For 10 films with (11-20) faces, the table gives mean nearest-neighbour distance, ionisation energy and band gap. The values come from PBEsol calculations that I run in Quantum ESPRESSO.

\begin{tabular}{lrrrrr}
\hline
crystal & crystal structure & film & mean nearest-neighbour distance (Å) & ionisation energy (eV) & band gap (eV) \\
\hline
KYF4(11-20) & R-3m & 4.0 Å & 2.207 & 7.864 & 6.7 \\
AlGaO3(11-20) & R-3 & 7.3 Å & 1.846 & 7.062 & 2.4 \\
MgTiO3(11-20) & R-3 & 10.1 Å & 1.884 & 6.893 & 3.0 \\
CdS(11-20) & wurtzite & 8.3 Å & 2.469 & 6.118 & 1.8 \\
ZnBe3Se2S2(11-20) & R3m & 7.2 Å & 2.123 & 5.962 & 2.5 \\
CdO(11-20) & wurtzite & 5.5 Å & 2.125 & 5.824 & 0.9 \\
AlBN2(11-20) & P3m1 & 10.0 Å & 1.598 & 5.082 & 2.6 \\
AlInCu2O4(11-20) & R-3m & 7.7 Å & 1.872 & 4.511 & 0.3 \\
TiSiC2(11-20) & P6\_3mc & 8.1 Å & 1.879 & 4.335 & 0.6 \\
YAlN2(11-20) & P3m1 & 3.4 Å & 1.913 & 3.789 & 1.7 \\
\hline
\end{tabular}

On the whole, the ionisation energy rises with the band gap: where the band gap is larger, the ionisation energy tends to be higher too. Against this tendency, AlBN2(11-20) has a larger band gap than CdS(11-20) (2.6 eV against 1.8 eV) and yet a lower ionisation energy (5.082 eV against 6.118 eV).

YAlN2(11-20) and AlInCu2O4(11-20) break the trend too: YAlN2(11-20) has the larger band gap (1.7 eV against 0.3 eV), yet its ionisation energy of 3.789 eV is lower than the 4.511 eV of AlInCu2O4(11-20). Of all the crystals here, KYF4(11-20) comes out with the largest band gap (6.7 eV), while AlInCu2O4(11-20) has the smallest (0.3 eV).